### Calculated Poisson's ratio and transverse speed of sound of crystals that contain cadmium

This table covers 16 crystals that contain cadmium. Their Poisson's ratio and transverse speed of sound were obtained from calculations with PET-MAD-S 1.6 in UPET 0.3.1. The column for mean atomic mass reflects only the formula of each crystal, not any calculated property.

```
crystal,Poisson's ratio,mean atomic mass (u),transverse speed of sound (km/s)
CdHg2SnTe4 (Pmmm),0.323,142.84,1.540
La3Cd2Hg (P-3m1),0.385,140.36,1.251
TlCdAg2 (Pmm2),0.371,133.13,1.175
Cd2Hg2TeSeS2 (Pm),0.372,112.09,1.450
Zn3CdHgPbSe6 (Cm),0.319,99.18,1.673
Al2CdSnSb4 (Cm),0.297,96.52,2.072
ZnCdHg2SeS3 (Pmm2),0.361,94.27,1.666
Cd4PbS5 (I4/mmm),0.296,81.71,2.284
Cd3Sn2PbS6 (Pm),0.289,81.18,2.014
CaCd (CsCl type),0.259,76.24,2.095
Zn2Cd2HgS5 (R3m),0.357,71.65,1.965
Cd2BiAsS6 (P-31c),0.340,70.11,1.863
Zr2CdHgS6 (R32),0.336,68.78,2.540
Zn4CdSeS4 (Cm),0.318,58.11,2.501
Y3GaCdS7 (P6_3),0.250,56.11,2.789
MgCd3O4 (Pm-3m),0.316,53.19,2.942
```

A higher Poisson's ratio tends to go with a lower transverse speed of sound, although not in every case. One departure from the trend concerns Zr2CdHgS6 and Cd3Sn2PbS6. The Poisson's ratio is 0.336 for Zr2CdHgS6 and 0.289 for Cd3Sn2PbS6, while the transverse speed of sound is 2.540 km/s and 2.014 km/s respectively, so the transverse speed of sound of Zr2CdHgS6 is higher. The Poisson's ratio ranges from 0.250 for Y3GaCdS7 to 0.385 for La3Cd2Hg. The Poisson's ratio hardly distinguishes Zn3CdHgPbSe6 from MgCd3O4, at 0.319 and 0.316, whereas the transverse speed of sound differs clearly: 1.673 km/s against 2.942 km/s.

Whether all of these crystals can be prepared is not shown by such calculations, and several exist only in theory.